# Table of volume per atom, formation energy and maximum atomic spin moment for crystals of space group R3m

The table lists the volume per atom, formation energy and maximum atomic spin moment of 6 crystals of space group R3m, calculated with PBE in VASP 6.6.1. Mean atomic mass is derived from the formula, not from the calculations.

```
crystal,volume per atom (Å³),formation energy (eV/atom),mean atomic mass (u),max. spin moment of an atom (μB)
Mn2CrFe3Ge2,11.8,-0.087,59.3,2.65
ZrRuPb2O6,13.7,-1.736,70.3,1.39
Ca3MgNi14,13.8,-0.153,53.7,0.46
Y2MnCr5,15.5,0.278,61.6,0.00
Hf6Ga8Co8Pd7,15.7,-0.361,98.1,0.89
Ni2Hg3P10,19.1,-0.034,68.6,0.00
```

Ni2Hg3P10 has the largest volume per atom in the table, 19.1 Å³, and Mn2CrFe3Ge2 the smallest, 11.8 Å³. Most crystals with a larger volume per atom show a smaller maximum atomic spin moment. Hf6Ga8Co8Pd7 departs from the tendency relative to Ca3MgNi14: a larger volume per atom (15.7 Å³ against 13.8 Å³) with a larger maximum atomic spin moment (0.89 μB against 0.46 μB).